The table lists the electron affinity, ionisation energy and minimum direct gap of 6 films that contain phosphorus, calculated with PBE+D4 in CP2K 2026.2. Before these calculations, the structures were relaxed with PBE, which is a different method.

| crystal | crystal structure | film | electron affinity (eV) | ionisation energy (eV) | minimum direct gap (eV) |
|---|---|---|---|---|---|
| BaMg2P2(11-20) | P-3m1 | 11.0 Å | 2.9 | 4.05 | 1.378 |
| Ga2InAsP2(100) | Imm2 | 8.1 Å | 3.9 | 5.19 | 1.371 |
| Ga2SbP(11-20) | R3m | 4.1 Å | 3.8 | 5.19 | 1.623 |
| AlGa4P5(100) | Imm2 | 3.9 Å | 3.8 | 5.87 | 2.052 |
| Al4SbAsP2(010) | Cm | 10.1 Å | 4.6 | 5.32 | 0.910 |
| AlGaPN(11-20) | R3m | 8.7 Å | 4.4 | 4.66 | 0.395 |

AlGa4P5(100) shows the largest minimum direct gap, 2.052 eV. At the other end, AlGaPN(11-20) has the smallest minimum direct gap, 0.395 eV. The minimum direct gap mostly decreases as the electron affinity increases, so a larger electron affinity usually means a smaller minimum direct gap. The tendency does not hold for AlGa4P5(100) and BaMg2P2(11-20). Although AlGa4P5(100) has a larger electron affinity, 3.8 eV compared with 2.9 eV, its minimum direct gap of 2.052 eV is larger than the 1.378 eV of BaMg2P2(11-20).